## The ionisation energy, electron affinity and band gap of films with (10-10) faces that contain selenium

This table gives calculated ionisation energy, electron affinity and band gap for 10 films with (10-10) faces that contain selenium. The method is HSE06@PBE, and the program is GPAW. All calculations start from structures that had been relaxed with r2SCAN.

```
crystal,crystal structure,film,ionisation energy (eV),electron affinity (eV),band gap (eV)
Pb6Te5Se(10-10),P-3m1,7.8 Å,5.1,4.000,1.08
Mg3Se2S(10-10),P-3m1,9.8 Å,5.0,3.364,1.62
Cd3TeSe2(10-10),P6_3mc,7.6 Å,5.8,4.053,1.76
HgSe(10-10),P3_121,13.5 Å,6.3,4.566,1.78
ZnPbSeS(10-10),P6_3mc,10.2 Å,5.7,3.852,1.88
CdPbSeS(10-10),P6_3mc,3.6 Å,5.6,3.505,2.09
CdPbSe2(10-10),P6_3mc,7.3 Å,5.7,3.646,2.09
CdSe(10-10),wurtzite,3.7 Å,6.2,3.650,2.53
ZnSe(10-10),wurtzite,13.8 Å,6.3,3.693,2.63
MgCd5SeS5(10-10),P31m,12.4 Å,6.7,4.051,2.69
```

As a rule, though not without exceptions, a higher ionisation energy goes with a larger band gap in this table. The tendency does not hold for Cd3TeSe2(10-10) and CdPbSeS(10-10). The ionisation energy of Cd3TeSe2(10-10) is higher (5.8 eV against 5.6 eV), but its band gap is smaller (1.76 eV against 2.09 eV). Another exception: HgSe(10-10) has a higher ionisation energy than CdPbSe2(10-10) (6.3 eV against 5.7 eV), yet its band gap is smaller, 1.78 eV compared with 2.09 eV. Averaged over the 5 crystals that contain cadmium, the band gap is 2.23 eV. For the remaining crystals it is 1.80 eV.